**Ionisation energy, band gap and mean nearest-neighbour distance of films that contain antimony**

Listed below are ionisation energy, band gap and mean nearest-neighbour distance of 11 films that contain antimony. Every value was calculated with PBE using VASP 6.6.1.

```
crystal           crystal structure                     film  ionisation energy (eV)  band gap (eV)  mean nearest-neighbour distance (Å)
Li3Zn2SbO6(010)                C2/m                    4.6 Å                    5.45          2.081                                1.965
CuSbS2(010)                    Pnma                    7.7 Å                    5.07          0.749                                2.305
AlGa2SbP2(010)                    –  12 Å, Sb at the surface                    4.26          0.194                                2.396
CdSnSbP(11-20)                  R3m                    4.4 Å                    5.08          0.926                                2.558
AlGa2Sb2As(010)                   –   9 Å, As at the surface                    4.65          0.743                                2.580
Ga3Sb2As(110)                     –  13 Å, As at the surface                    4.58          0.395                                2.604
MgSiSb2(010)                 Pna2_1                    9.0 Å                    4.91          0.815                                2.629
In3SbAsP(100)                  Imm2                   11.1 Å                    4.65          0.425                                2.657
BiSb3Te3Se3(010)                 Cm                    4.2 Å                    4.98          1.513                                2.681
Sb2Te2Se(010)                    Pm                   10.5 Å                    4.86          0.316                                2.800
InSb(110)               zinc blende                   11.7 Å                    4.53          0.499                                2.860
```

As a rule, a larger band gap goes with a higher ionisation energy in this table. Compare InSb(110) with Sb2Te2Se(010): InSb(110) has the larger band gap, 0.499 eV against 0.316 eV, and still its ionisation energy (4.53 eV) is lower than that of Sb2Te2Se(010) (4.86 eV). Li3Zn2SbO6(010) shows the largest band gap here (2.081 eV), AlGa2SbP2(010) the smallest (0.194 eV).